Crystals that contain nitrogen and their band gaps

This table collects calculated band gaps for 9 crystals that contain nitrogen, obtained with G0W0@PBE as implemented in VASP 6.6.1. With r2SCAN, the crystal structures had been relaxed prior to the calculations reported here. Unlike the other columns, the mean atomic mass follows from the formula alone and was not calculated.

```
crystal    structure  mean atomic mass (u)  band gap (eV)
AlBN2           P3m1                    16           5.70
GaBN2           P3m1                    27           4.78
ScAl2InN4       P4mm                    34           1.91
LaSc4InN6       C2/m                    43           1.72
AlIn2N3         Immm                    50           1.67
InBN2           P3m1                    38           1.63
B2PN            P3m1                    17           1.29
AlIn3N4         P3m1                    53           0.70
TaNb3N4           C2                    64           0.61
```

On the whole, the mean atomic mass runs against the band gap, with a larger band gap usually accompanied by a lower mean atomic mass. For LaSc4InN6 and B2PN, the tendency is reversed. Although LaSc4InN6 has the larger band gap (1.72 eV against 1.29 eV), its mean atomic mass of 43 u is higher than that of B2PN, 17 u.